This table lists 9 crystals of space group R3 together with their density, maximum zone-centre phonon frequency without LO shift and elastic constant C12, each computed with rigid-ion Morse as implemented in LAMMPS 22 Jul 2025.

```
crystal    density (g/cm³)  max. phonon at Γ, no LO shift (cm⁻¹)  C12 (GPa)
MgZnSi2O6            4.383                                   920     159.99
ScAl3O6              3.998                                   878     183.03
MgZnGe2O6            5.593                                   865     147.87
CrFe3O6              5.465                                   853     163.32
LiAlSn2O6            5.779                                   811     118.54
BaFe2SnO6            6.306                                   802     116.71
CaSc2ZrO6            4.170                                   766     140.96
MgZnSn2O6            6.198                                   753     115.06
MnZnSn2O6            6.454                                   744     110.75
```

On the whole, the data show a positive tendency, with a higher elastic constant C12 mostly found alongside a higher maximum zone-centre phonon frequency without LO shift. One exception is MgZnSi2O6 relative to ScAl3O6. The maximum zone-centre phonon frequency without LO shift is 920 cm⁻¹ for MgZnSi2O6 and 878 cm⁻¹ for ScAl3O6, but the elastic constant C12 of MgZnSi2O6, 159.99 GPa, is lower than the 183.03 GPa of ScAl3O6.